**The change in volume per atom and distance to the site's neighbours of point defects in crystals that contain molybdenum**

Calculations with PET-MAD-S 1.6 in UPET give the change in volume per atom and distance to the site's neighbours of the 19 point defects in crystals that contain molybdenum listed in the table below.

| crystal | crystal structure | defect | change in volume (%) | mean distance to neighbours (Å) |
|---|---|---|---|---|
| Mo3Sb7 | Im-3m | 3.57% As | -0.77 | 2.74 |
| W3MoO12 | P4mm | Cr-doped, cell of 32 atoms | -0.69 | 1.78 |
| MoSi4C5 | P3m1 | 5% N | -0.61 | 1.98 |
| Mo3Ge | Pm-3n | V-doped, cell of 32 atoms | -0.60 | 2.85 |
| TaWMo2 | Cmm2 | 11.1% Ti | -0.27 | 2.78 |
| W2MoN3 | P-6m2 | C-doped, +2% biaxial strain in the (0001) plane, cell of 24 atoms | -0.10 | 2.19 |
| GaMo2C | P6_3/mmc | 12.5% B, −0.75% biaxial strain in the (0001) plane | -0.05 | 2.13 |
| NbMo3C2N2 | P3m1 | O-doped, +1.2% biaxial strain in the (0001) plane, cell of 32 atoms | 0.20 | 2.29 |
| WMo | CsCl type | 6.25% Nb | 0.21 | 2.77 |
| TaMoCN | P3m1 | 12.5% B | 0.70 | 2.25 |
| TaW3Mo2 | Cm | 25% Zr | 0.82 | 2.81 |
| BaMoO3 | Cmmm | 25% Sc, +2% biaxial strain in the (110) plane | 1.04 | 2.11 |
| TaMoN | P4/nmm | F-doped, cell of 24 atoms | 1.13 | 2.38 |
| W7Mo | Pm-3 | 25% Pb | 1.22 | 2.92 |
| Mo3P2C | R32 | 16.7% Ta | 1.55 | 2.42 |
| W3Mo5N8 | P-6m2 | 4.17% P | 2.10 | 2.33 |
| MoN | P6_3/mmc | 6.25% Cl | 3.49 | 2.38 |
| MoSi | P2_13 | 12.5% Bi | 5.75 | 2.90 |
| MoB2 | P6/mmm | Al-doped, cell of 24 atoms | 6.78 | 2.01 |

In this set of crystals, knowing the change in volume per atom tells us little about the distance to the site's neighbours. The two show no clear connection. MoSi4C5 with 5% N and V-doped Mo3Ge have nearly the same change in volume per atom, -0.61 % and -0.60 %, but clearly different distance to the site's neighbours: 1.98 Å for MoSi4C5 with 5% N and 2.85 Å for V-doped Mo3Ge. The largest distance to the site's neighbours in the table belongs to W7Mo with 25% Pb (2.92 Å), the smallest to Cr-doped W3MoO12 (1.78 Å).